**Mean nearest-neighbour distance and density for a set of crystals of space group I-42d**

The table lists the mean nearest-neighbour distance and density of 11 crystals of space group I-42d, calculated with PET-MAD-S 1.6 in UPET 0.3.1.

<table>
<tr><th>crystal</th><th>mean nearest-neighbour distance (Å)</th><th>density (g/cm³)</th></tr>
<tr><td>GaAlN2</td><td>1.9056</td><td>4.75</td></tr>
<tr><td>GeSiC2</td><td>1.9136</td><td>4.65</td></tr>
<tr><td>Cu2TeS</td><td>2.3130</td><td>5.73</td></tr>
<tr><td>SiSnP2</td><td>2.3937</td><td>4.01</td></tr>
<tr><td>GeSnP2</td><td>2.4546</td><td>4.68</td></tr>
<tr><td>GaAgSe2</td><td>2.4809</td><td>5.60</td></tr>
<tr><td>LiAlTe2</td><td>2.6632</td><td>4.00</td></tr>
<tr><td>GaAuTe2</td><td>2.6719</td><td>7.21</td></tr>
<tr><td>NaGaTe2</td><td>2.7485</td><td>4.28</td></tr>
<tr><td>InAuTe2</td><td>2.7675</td><td>7.07</td></tr>
<tr><td>CaLa2S4</td><td>2.8741</td><td>4.47</td></tr>
</table>

No clear relation between mean nearest-neighbour distance and density is apparent in this set. NaGaTe2 and InAuTe2 have nearly equal mean nearest-neighbour distance (2.7485 Å and 2.7675 Å) but clearly different density (4.28 g/cm³ and 7.07 g/cm³).